This section reports calculated values of the volume per atom, Poisson's ratio and Debye temperature for 7 crystals that contain tin. All calculations were carried out in UPET at the PET-OMAD-S level.

\begin{tabular}{lrrrr}
\hline
crystal & structure & volume per atom (Å³) & Poisson's ratio & elastic Debye temperature (K) \\
\hline
GeSnSe4 & I-4 & 28.1 & 0.2228 & 146.4 \\
TiSnS4 & I-4 & 25.7 & 0.2280 & 184.8 \\
ZrHfNi2Sn2 & P-4m2 & 18.5 & 0.2644 & 343.4 \\
Si10GeSn & Cm & 21.2 & 0.2680 & 452.6 \\
YAgSn & P-62m & 22.7 & 0.2764 & 266.8 \\
SiGe2Sn & P-4m2 & 24.6 & 0.2944 & 276.0 \\
Si4GeSn3 & Pm-3m & 20.7 & 0.3226 & 281.8 \\
\hline
\end{tabular}

The crystals Si10GeSn and GeSnSe4 mark the two ends of the range in Debye temperature, with 452.6 K and 146.4 K, respectively. The data suggest an inverse link between Debye temperature and volume per atom, in the sense that a smaller volume per atom is mostly found together with a higher Debye temperature. A counterexample is provided by Si10GeSn and ZrHfNi2Sn2. The former has the higher Debye temperature, 452.6 K as opposed to 343.4 K, but the larger volume per atom, 21.2 Å³ as opposed to 18.5 Å³. For the rest of the table the mean Debye temperature is 235.3 K, whereas for the 3 crystals that contain silicon it is 336.8 K.